Below are the Poisson's ratio and transverse speed of sound of 10 crystals that contain hafnium, each calculated with PBEsol using the unnamed plane-wave code.

```
crystal	structure	Poisson's ratio	transverse speed of sound (km/s)
ZrHf2N4	R3m	0.3212	3.160
HfRuWC	P-6m2	0.3027	2.878
MgHfSi	P6_3/mmc	0.2766	2.754
HfWSi	Ima2	0.2702	2.901
HfMoO5	Pmc2_1	0.2641	1.638
HfVMoC2	R3m	0.2535	3.791
BaSrHfTiO6	Pmm2	0.2507	3.642
YHfC2	R-3m	0.2376	3.645
ZrHfTi2Si8	Amm2	0.1907	4.464
Y2HfB6	R-3m	0.1371	5.217
```

I see a tendency for a higher transverse speed of sound to go with a lower Poisson's ratio. It is not without exceptions. Compare ZrHf2N4 with HfMoO5: ZrHf2N4 has the higher transverse speed of sound (3.160 km/s versus 1.638 km/s), but a Poisson's ratio (0.3212) that is higher than that of HfMoO5 (0.2641). The transverse speed of sound is highest for Y2HfB6 and lowest for HfMoO5, at 5.217 km/s and 1.638 km/s respectively.